# The mean nearest-neighbour distance and effective electron mass of sheets that contain selenium

I ran PBE+D3(BJ) calculations in VASP 6.6.1 for 12 sheets that contain selenium, and the table gives the mean nearest-neighbour distance and effective electron mass that came out of them.

```
crystal,form,mean nearest-neighbour distance (Å),electron mass (mₑ)
In2SeS,2 layers,2.5986,0.19
BiSb3Te2Se4,single layer,2.8478,0.10
GeSnSe2S2,single layer,2.5249,0.33
HfSe2,single layer,2.6910,0.31
In2TeSe,2 layers,2.7550,0.14
As4Se3S3,2 layers,2.4315,0.15
Bi2Sb2Te4SeS,2 layers,2.9351,0.11
Ga2In4Se5S,single layer,2.5281,0.19
Ta2Se5,2 layers,2.3911,0.35
BiAsTeSe2,single layer,2.7985,0.10
In4Se3S,single layer,2.6159,0.20
GaIn3Se4,single layer,2.5890,0.18
```

A larger effective electron mass usually goes with a smaller mean nearest-neighbour distance here. HfSe2 and As4Se3S3 go against this: with 0.31 mₑ against 0.15 mₑ, HfSe2 has the larger effective electron mass, while its mean nearest-neighbour distance (2.6910 Å) is larger than that of As4Se3S3 (2.4315 Å). Of the crystals in the table, 4 contain tellurium. Their mean effective electron mass is 0.11 mₑ, while the others average 0.24 mₑ.